Films that contain niobium compared by ionisation energy and minimum direct gap

Each row of the table is one of 9 films that contain niobium, and the columns give the ionisation energy and minimum direct gap. These values were obtained by calculation with PBE in SIESTA. The geometry of each crystal comes from an earlier relaxation with PBEsol, a separate method.

```
crystal         crystal structure   film  ionisation energy (eV)  minimum direct gap (eV)
NbVO5(010)                     Cm  9.2 Å                    6.42                      1.8
NbBiTe4(100)               Pmn2_1  3.8 Å                    5.27                      1.5
NaNbO3(11-20)                 R3c  8.2 Å                    6.54                      2.8
TaNbO5(100)                Pmn2_1  5.8 Å                    5.98                      2.4
LaNbO4(010)                  C2/c  5.7 Å                    6.51                      4.2
Ba2LaNbO6(010)               C2/m  6.1 Å                    4.33                      2.9
LuNbO4(110)              I4_1/amd  7.6 Å                    7.21                      3.6
YNbO4(001)                   P2/c  5.3 Å                    6.98                      4.1
LiNbO2(11-20)            P6_3/mmc  7.2 Å                    2.76                      0.5
```

Of all the crystals listed, LaNbO4(010) has the largest minimum direct gap and LiNbO2(11-20) the smallest minimum direct gap, with 4.2 eV and 0.5 eV. There is a tendency here, though not a strict law. A larger minimum direct gap generally goes with a higher ionisation energy. The trend breaks for Ba2LaNbO6(010) and NbVO5(010): Ba2LaNbO6(010) has a larger minimum direct gap (2.9 eV, against 1.8 eV for NbVO5(010)), but the ionisation energy of Ba2LaNbO6(010) is lower, at 4.33 eV against 6.42 eV.